Calculations with PET-OMat-S in UPET 0.3.1 give the outward shift of the neighbours, defect formation energy and maximum shift of a host atom listed below for 15 sulfur vacancies.

\begin{tabular}{lrrrrr}
\hline
crystal & crystal structure & defect & mean outward shift of neighbours (Å) & defect formation energy (eV) & max. shift of a host atom (Å) \\
\hline
Ti3SeS5 & – & S vacancy (site 2 of 5), sheet, cell of 26 atoms & 0.332 & 1.8 & 0.35 \\
Sn4TeSe2S5 & Cm & S vacancy (site 4 of 4), cell of 23 atoms & 0.102 & 1.1 & 0.58 \\
Zr5S8 & R-3m & S vacancy (4-fold site), cell of 25 atoms & 0.073 & 1.0 & 0.12 \\
AlCuS2 & I-42d & S vacancy, cell of 31 atoms & 0.059 & 3.3 & 0.54 \\
SiSn3S8 & – & S vacancy (site 3 of 3), sheet, cell of 23 atoms & 0.056 & 1.5 & 0.45 \\
ZrSiS & P4/nmm & S vacancy, cell of 23 atoms & 0.047 & 3.4 & 0.06 \\
WSeS & – & S vacancy (site 2 of 3), sheet, cell of 26 atoms & -0.007 & 3.1 & 0.07 \\
TaNbWSe4S2 & – & S vacancy (next to 2 Ta and 1 W), sheet, cell of 26 atoms & -0.042 & 3.1 & 0.12 \\
Zn2SeS & P-4m2 & S vacancy, cell of 31 atoms & -0.067 & 3.5 & 0.66 \\
Al4InCuS8 & R3m & S vacancy (next to 3 Al and 1 In), cell of 27 atoms & -0.126 & 2.8 & 1.38 \\
ZnS & wurtzite & S vacancy, cell of 35 atoms & -0.204 & 2.0 & 0.63 \\
Cd2SeS & Pm & S vacancy (site 4 of 4), cell of 31 atoms & -0.209 & 2.5 & 0.81 \\
Zn2Cd3Te3S2 & R3m & S vacancy (next to 3 Cd and 1 Zn), cell of 29 atoms & -0.222 & 2.8 & 0.74 \\
Cd3Se2S & P3m1 & S vacancy (site 1 of 2), cell of 35 atoms & -0.246 & 2.7 & 0.89 \\
Cd2HgS3 & P3m1 & S vacancy (next to 4 Cd), −1\% biaxial strain in the (0001) plane, cell of 23 atoms & -0.246 & 2.7 & 0.75 \\
\hline
\end{tabular}

The table shows a tendency for the maximum shift of a host atom to be smaller in crystals whose outward shift of the neighbours is larger. An exception is found in the S vacancy in Sn4TeSe2S5 and the S vacancy in WSeS: although the outward shift of the neighbours of the S vacancy in Sn4TeSe2S5 is larger (0.102 Å against −0.007 Å), its maximum shift of a host atom is larger than that of the S vacancy in WSeS (0.58 Å against 0.07 Å). A further exception is the S vacancy in Ti3SeS5. Its outward shift of the neighbours of 0.332 Å is larger than the 0.047 Å of the S vacancy in ZrSiS, yet its maximum shift of a host atom, 0.35 Å, is larger than that of the S vacancy in ZrSiS (0.06 Å).

The energies listed are those of neutral defects, with the pure elements as the reservoir for exchanged atoms.